Computed effective electron mass, refractive index at 589 nm and onset of strong absorption of crystals of three elements

The table below lists the effective electron mass, refractive index at 589 nm and onset of strong absorption of 8 crystals of three elements, calculated with rev-vdW-DF2 in VASP.

```
crystal           electron mass (mₑ)  refractive index at 589 nm  onset of absorption above 10 per μm (eV)
BiFeO3 (P4mm)                   1.72                        3.10                                      1.36
In2Ge2O5 (P-3m1)                0.18                        3.23                                      1.71
Hg4Se3S (Pm)                    0.29                        4.29                                      1.94
Lu2Ge2O5 (P-3m1)                0.37                        2.91                                      2.30
SnPb5O8 (P-1)                   1.17                        2.87                                      2.51
PdGeO3 (C2/m)                   1.38                        2.48                                      3.57
NbInF8 (Amm2)                   0.65                        1.76                                      4.83
ScNbF8 (Amm2)                   4.52                        1.80                                      4.99
```

The lowest onset of strong absorption belongs to BiFeO3, at 1.36 eV. The highest belongs to ScNbF8, at 4.99 eV. Looking down the columns, the crystals with the higher onset of strong absorption usually have the lower refractive index at 589 nm. Compare Hg4Se3S and BiFeO3: the onset of strong absorption is higher for Hg4Se3S (1.94 eV, against 1.36 eV), but the refractive index at 589 nm is higher (4.29, against 3.10). If you separate the 5 crystals that contain oxygen from the others, the mean onset of strong absorption comes to 2.29 eV for them and 3.92 eV for the rest.